All values in the table below are results of calculations with PBEsol in GPAW. They give the outward shift of the neighbours and maximum shift of a host atom of 9 point defects in crystals that contain germanium.

| crystal | crystal structure | defect | mean outward shift of neighbours (Å) | max. shift of a host atom (Å) |
|---|---|---|---|---|
| Zr2SiGeO8 | P-4m2 | O vacancy (next to 1 Ge and 1 Zr), cell of 23 atoms | -0.29 | 0.411 |
| Ge2TeSe | Cm | Te-on-Se antisite (site 2 of 3), cell of 36 atoms | 0.08 | 0.136 |
| GeTe | R3m | Te vacancy, cell of 31 atoms | -0.20 | 0.668 |
| Si5Ge7 | P3m1 | Ge vacancy (site 5 of 7), cell of 47 atoms | -0.38 | 0.417 |
| SiGe15 | P3m1 | Si-on-Ge antisite (site 4 of 15), cell of 48 atoms | -0.04 | 0.043 |
| Si9Ge | I-4m2 | Ge-on-Si antisite (site 4 of 5), cell of 50 atoms | 0.04 | 0.040 |
| Li2CdGe | Heusler | Cd vacancy, cell of 31 atoms | -0.20 | 0.197 |
| Ge4Te2SeS | Pm | Te-on-Se antisite, −1.5% biaxial strain in the (010) plane, cell of 32 atoms | 0.08 | 0.147 |
| Si5Ge3 | Cmm2 | Si vacancy (site 3 of 3), cell of 31 atoms | -0.31 | 0.491 |

The outward shift of the neighbours and the maximum shift of a host atom tend to move in opposite directions across the table. A counterexample is provided by the Te vacancy in GeTe and the Ge vacancy in Si5Ge7. The outward shift of the neighbours is -0.20 Å for the Te vacancy in GeTe and -0.38 Å for the Ge vacancy in Si5Ge7, so that of the Te vacancy in GeTe is larger. The maximum shift of a host atom is 0.668 Å for the Te vacancy in GeTe and 0.417 Å for the Ge vacancy in Si5Ge7, so that of the Te vacancy in GeTe is larger. The mean outward shift of the neighbours is -0.01 Å over the 3 crystals that contain tellurium and -0.20 Å over the remaining ones.